**Crystals of space group I-4m2 compared by volume per atom, formation energy and density of states near the Fermi level**

Using VASP 6.6.1 with AM05, volume per atom, formation energy and density of states near the Fermi level were calculated for 10 crystals of space group I-4m2. The table gives the results. Mean atomic mass follows from the chemical formula alone and is given for comparison.

| crystal | volume per atom (Å³) | formation energy (eV/atom) | DOS within 0.2 eV of the Fermi level (states/eV per atom) | mean atomic mass (u) |
|---|---|---|---|---|
| AlCuAu2 | 14.86 | −0.285 | 0.2 | 121 |
| AlCuPt2 | 13.80 | −0.545 | 0.4 | 120 |
| SiPb | 23.46 | 0.531 | 0.5 | 118 |
| BaMgIn3 | 28.73 | −0.375 | 0.3 | 101 |
| AlCuAg2 | 14.79 | −0.075 | 0.3 | 77 |
| BaMgGa3 | 23.08 | −0.398 | 0.4 | 74 |
| AlCuRu2 | 12.96 | −0.073 | 1.0 | 73 |
| SiGe | 16.56 | 0.217 | 0.4 | 50 |
| BaMgSi3 | 21.52 | −0.203 | 0.3 | 49 |
| BaMgAl3 | 24.45 | −0.151 | 0.4 | 49 |

No clear relation between mean atomic mass and volume per atom shows up in this table. Averaged over the 4 crystals that contain copper, the volume per atom is 14.10 Å³, against 22.97 Å³ for the rest. The volume per atom ranges from 12.96 Å³ for AlCuRu2 to 28.73 Å³ for BaMgIn3.